**Data set on crystals of space group I-42m, with mean nearest-neighbour distance and formation energy**

The values below were calculated, not measured. They cover mean nearest-neighbour distance and formation energy for 10 crystals of space group I-42m and were obtained with MACE-MPA-0 in MACE. The mean atomic mass came from the formula, not from the calculations.

| crystal | mean nearest-neighbour distance (Å) | formation energy (eV/atom) | mean atomic mass (u) |
|---|---|---|---|
| NaLaZr2O6 | 2.203 | -3.27 | 44.03 |
| LaYGa2O6 | 2.068 | -2.79 | 46.33 |
| ZrAl2PbO6 | 2.026 | -2.69 | 44.84 |
| ZrNb2GeO8 | 1.948 | -2.61 | 39.80 |
| LaSn2O6 | 2.112 | -2.02 | 52.48 |
| MnCu2SnS4 | 2.348 | -0.43 | 53.62 |
| CdCu2SnSe4 | 2.497 | -0.38 | 84.26 |
| MnAg2SnS4 | 2.457 | -0.35 | 64.70 |
| MnAu2SnS4 | 2.420 | -0.22 | 86.98 |
| CoAg2SnS4 | 2.362 | -0.21 | 65.20 |

Where the mean nearest-neighbour distance was larger, the mean atomic mass was mostly higher too. The comparison of NaLaZr2O6 with LaYGa2O6 ran the other way. With 2.203 Å against 2.068 Å, NaLaZr2O6 had the larger mean nearest-neighbour distance, yet its mean atomic mass of 44.03 u was lower than the 46.33 u of LaYGa2O6. The series MnCu2SnS4 2.348 Å, MnAg2SnS4 2.457 Å, MnAu2SnS4 2.420 Å replaced one element by the next in its group, and the mean nearest-neighbour distance changed direction along the way.